Films that contain tantalum: minimum direct gap, ionisation energy and electron affinity

The table lists the minimum direct gap, ionisation energy and electron affinity of 8 films that contain tantalum. All values were calculated with HSEsol in VASP. The crystal structures were relaxed beforehand with PBEsol.

| crystal | crystal structure | film | minimum direct gap (eV) | ionisation energy (eV) | electron affinity (eV) |
|---|---|---|---|---|---|
| TaAs(100) | I4_1md | 3.4 Å | 0.5 | 5.184 | 4.75 |
| TaAlTeO3(001) | – | 10 Å, Te at the surface | 0.6 | 4.715 | 4.14 |
| LaTaN2O(110) | Fmmm | 11.2 Å | 2.1 | 5.388 | 3.28 |
| TaAlSeO3(001) | – | 10 Å, Se at the surface | 2.2 | 6.592 | 4.70 |
| TaInO4(001) | P2/c | 10.3 Å | 4.3 | 7.935 | 3.63 |
| TaAlO4(001) | – | 10 Å, O at the surface | 4.5 | 8.005 | 3.52 |
| ScTaO4(010) | P2/c | 11.4 Å | 5.6 | 8.157 | 2.58 |
| LaTaO4(110) | C2/m | 7.7 Å | 5.7 | 7.263 | 1.55 |

Crystals with a larger electron affinity tend to have a smaller minimum direct gap. The trend is not strict. An example against the trend is TaInO4(001). Its electron affinity of 3.63 eV exceeds the 3.28 eV of LaTaN2O(110). Its minimum direct gap of 4.3 eV is nonetheless larger than that of LaTaN2O(110), which is 2.1 eV. Of the crystals listed, 3 contain aluminium. These have a mean electron affinity of 4.12 eV, compared with 3.16 eV for the remainder. The electron affinity of TaAs(100) is the largest in this set, at 4.75 eV. At the other end, LaTaO4(110) has an electron affinity of 1.55 eV.